For 7 sheets that contain chlorine we compute the band gap and energy above the bulk with r2SCAN+D3(BJ) in VASP 6.6.1. The table gives the values.

| crystal | form | band gap (eV) | energy above the bulk (J/m²) |
|---|---|---|---|
| BiTeCl | single layer | 2.1 | 0.3 |
| YCl3 | 2 layers | 5.4 | 0.2 |
| VClO | single layer | 0.2 | 0.3 |
| Ti4BrN4Cl3 | single layer | 0.9 | 0.3 |
| YCl | 2 layers | 0.0 | 0.2 |
| CuCl2 | single layer | 0.8 | 0.2 |
| BeCl2 | single layer | 6.6 | 0.2 |

For these crystals, knowing the energy above the bulk tells us little about the band gap. The band gap is largest for BeCl2, at 6.6 eV, and smallest for YCl, at 0.0 eV.